## Survey of crystals of space group P6_3mc that contain gold with respect to formation energy, lattice parameter a and density

For 8 crystals of space group P6_3mc that contain gold, the formation energy, lattice parameter a and density were calculated with PET-MAD-S 1.6 using UPET 0.3.1. The results are collected in the following table.

| crystal | formation energy (eV/atom) | a (Å) | density (g/cm³) |
|---|---|---|---|
| ScGaAu | -0.81 | 4.384 | 9.344 |
| LuAuGe | -0.79 | 4.378 | 12.489 |
| ScAuGe | -0.78 | 4.322 | 9.325 |
| MgAuAs | -0.39 | 4.297 | 8.453 |
| KNaAu4 | -0.33 | 5.606 | 10.864 |
| ScAuC | 0.02 | 3.803 | 9.307 |
| BeAuSb | 0.06 | 4.374 | 8.869 |
| AuCSN | 0.41 | 4.174 | 4.941 |

No crystal in the table exceeds the lattice parameter a of KNaAu4, which is 5.606 Å, and none falls below that of ScAuC, which is 3.803 Å. There is a general tendency for the lattice parameter a to be larger in crystals with a higher density. One departure from the trend concerns ScAuC and MgAuAs. With a density of 9.307 g/cm³, ScAuC lies above MgAuAs at 8.453 g/cm³, but its lattice parameter a, 3.803 Å, is smaller than that of MgAuAs, 4.297 Å.